The table lists the distance to the site's neighbours and change in volume per atom of 7 gold-doped crystals. All values were calculated with HSE06 in the unnamed code.

```
crystal      crystal structure                      defect  mean distance to neighbours (Å)  change in volume (%)
Sn2PbTeSe2                P2_1  Au-doped, cell of 24 atoms                            3.132                  −0.9
Sb                        R-3m  Au-doped, cell of 32 atoms                            2.991                  −2.1
In7Pd3                   Im-3m  Au-doped, cell of 40 atoms                            2.871                   0.7
CdCuAgSiTe4                I-4  Au-doped, cell of 40 atoms                            2.757                  −1.0
CuPd                 CsCl type  Au-doped, cell of 32 atoms                            2.627                   0.4
BiFeO3                     R3c  Au-doped, cell of 40 atoms                            2.164                   2.0
Si3N4                   P6_3/m  Au-doped, cell of 42 atoms                            2.030                   1.7
```

The smallest change in volume per atom belongs to Au-doped Sb (−2.1 %). The largest belongs to Au-doped BiFeO3 (2.0 %). There is an inverse trend between the change in volume per atom and the distance to the site's neighbours. Crystals with a larger change in volume per atom mostly show a smaller distance to the site's neighbours. Au-doped Sn2PbTeSe2 and Au-doped Sb break the pattern. The change in volume per atom is −0.9 % for Au-doped Sn2PbTeSe2 and −2.1 % for Au-doped Sb. The distance to the site's neighbours is 3.132 Å for Au-doped Sn2PbTeSe2 and 2.991 Å for Au-doped Sb, so that of Au-doped Sn2PbTeSe2 is larger.